Below are revPBE values of effective electron mass and band gap for 14 crystals of three elements, all calculated with PySCF. Crystal structures were taken from earlier PBEsol relaxations.

| crystal | structure | electron mass (mₑ) | band gap (eV) |
|---|---|---|---|
| InAlSb2 | P-4m2 | 0.04 | 0.6 |
| Si5PbN8 | F-43m | 0.23 | 2.5 |
| HfSnO3 | cubic perovskite | 0.25 | 1.8 |
| HfPbO3 | cubic perovskite | 0.26 | 2.5 |
| GaAl3N4 | P3m1 | 0.28 | 3.4 |
| Cs2BrCl | P4/mmm | 0.33 | 5.2 |
| Al3As2P | P3m1 | 0.35 | 1.6 |
| Cs4BrCl3 | Im-3m | 0.37 | 5.4 |
| Y2Se2O | Pnma | 0.43 | 1.7 |
| Sc5AlN6 | P-6m2 | 0.46 | 0.8 |
| SrHfO3 | cubic perovskite | 0.47 | 3.9 |
| CaHfO3 | cubic perovskite | 0.50 | 3.9 |
| TiSiC2 | P-4m2 | 0.51 | 0.4 |
| Nb2Pd3Se8 | Pbam | 0.51 | 0.5 |

No clear trend connects band gap with effective electron mass in this set.